The bulk modulus, maximum zone-centre phonon frequency without LO shift, Debye temperature and Poisson's ratio of crystals of space group Cm

What follows is a table of 17 crystals of space group Cm with their bulk modulus, maximum zone-centre phonon frequency without LO shift, Debye temperature and Poisson's ratio, each value calculated with PET-MAD-S 1.6 in UPET.

| crystal | bulk modulus (GPa) | max. phonon at Γ, no LO shift (cm⁻¹) | elastic Debye temperature (K) | Poisson's ratio |
|---|---|---|---|---|
| Cs2Rb2Se3S3 | 15 | 447.21 | 154 | 0.2600 |
| BaMgI2F2 | 28 | 454.92 | 171 | 0.3292 |
| Rb2K2Se3S3 | 16 | 439.74 | 176 | 0.2733 |
| MgCd5TeSe5 | 45 | 283.69 | 188 | 0.3457 |
| Ge5Te4S | 30 | 251.78 | 215 | 0.2116 |
| LiAgF2 | 65 | 511.74 | 256 | 0.3854 |
| Al2GaSb2As | 55 | 338.09 | 293 | 0.2573 |
| Al2GaIn3As3N3 | 91 | 674.87 | 354 | 0.2942 |
| Al5InAs3P3 | 70 | 430.04 | 397 | 0.2618 |
| Al5GaAs3P3 | 73 | 429.27 | 427 | 0.2516 |
| Ti2RuWO8 | 165 | 854.29 | 484 | 0.3268 |
| Ti2WMoO8 | 170 | 831.35 | 495 | 0.3266 |
| GaIn4BN6 | 176 | 763.77 | 499 | 0.2950 |
| Zr2Ta4WC7 | 255 | 639.38 | 518 | 0.2526 |
| TiWCN | 258 | 692.85 | 535 | 0.2871 |
| AlGa5N6 | 192 | 744.14 | 660 | 0.2541 |
| Sc3AlGa3N7 | 218 | 724.20 | 752 | 0.2459 |

The bulk modulus and the maximum zone-centre phonon frequency without LO shift broadly go together here, so that a higher bulk modulus usually comes with a higher maximum zone-centre phonon frequency without LO shift. Not every pair fits, though. Zr2Ta4WC7 has a bulk modulus of 255 GPa and Ti2RuWO8 one of 165 GPa, so Zr2Ta4WC7 is the one with the higher bulk modulus, and still its maximum zone-centre phonon frequency without LO shift of 639.38 cm⁻¹ is lower than the 854.29 cm⁻¹ of Ti2RuWO8. Calculations of this kind don't show whether all of these crystals can actually be made, and some of them exist only on paper.